For 11 crystals of space group R3m I calculated the volume per atom and density with PBE+D3(BJ), running the calculations in VASP. The table lists the results. Unlike the other columns, the mean atomic mass needs no calculation beyond the formula.

```
crystal   mean atomic mass (u)  volume per atom (Å³)  density (g/cm³)
BH12C3N                   4.29                   7.8             0.92
BN                       12.41                   8.9             2.31
CoO                      37.47                  11.1             5.62
GeSe                     75.80                  24.1             5.22
AlTlTeO2                 78.19                  16.8             7.71
MoSe2                    84.63                  19.7             7.13
PtS2                     86.40                  17.1             8.41
BiO                     112.49                  21.2             8.81
PtSe2                   117.67                  19.9             9.81
PbS                     119.63                  26.1             7.61
SnTe                    123.16                  31.4             6.51
```

In this table SnTe reaches the largest volume per atom, 31.4 Å³, while BH12C3N has the smallest volume per atom, 7.8 Å³. Crystals with a larger volume per atom mostly have a higher mean atomic mass as well. GeSe has a larger volume per atom than PtS2 (24.1 Å³ against 17.1 Å³), yet its mean atomic mass is lower (75.80 u against 86.40 u).